# Ionisation energy, band gap and electron affinity of films with (010) faces that contain oxygen

The ionisation energy, band gap and electron affinity tabulated here were calculated for 9 films with (010) faces that contain oxygen. The calculations used LDA and were run in SIESTA. Note on method: the structures were relaxed with PBEsol ahead of, and independently of, the calculations reported here.

| crystal | crystal structure | film | ionisation energy (eV) | band gap (eV) | electron affinity (eV) |
|---|---|---|---|---|---|
| Na2SO4(010) | Fddd | 4.9 Å | 6.5 | 4.614 | 1.881 |
| Mg4ZnO5(010) | Immm | 6.3 Å | 5.1 | 2.945 | 2.164 |
| TiGeO4(010) | Cmmm | 12.9 Å | 7.9 | 1.229 | 6.715 |
| ZrHfO4(010) | Pc | 10.1 Å | 7.2 | 3.332 | 3.879 |
| SiO2(010) | Cc | 4.4 Å | 8.6 | 5.526 | 3.112 |
| Mg5ZnO6(010) | Cmmm | 12.7 Å | 4.6 | 2.717 | 1.905 |
| HfO2(010) | P2_1/c | 5.2 Å | 4.0 | 2.287 | 1.725 |
| HfZn2SnO6(010) | P2_1/c | 8.0 Å | 6.6 | 2.012 | 4.579 |
| ZrO2(010) | Pca2_1 | 10.1 Å | 7.2 | 3.231 | 3.940 |

There is a general tendency for the electron affinity to be larger where the ionisation energy is higher, although the pattern is not strict. SiO2(010) and HfZn2SnO6(010) illustrate an exception: the ionisation energy of SiO2(010) (8.6 eV) is higher than that of HfZn2SnO6(010) (6.6 eV), but the electron affinity of SiO2(010) (3.112 eV) is smaller than that of HfZn2SnO6(010) (4.579 eV). Although the ionisation energy of Na2SO4(010) (6.5 eV) is close to that of HfZn2SnO6(010) (6.6 eV), their electron affinities differ markedly: 1.881 eV against 4.579 eV.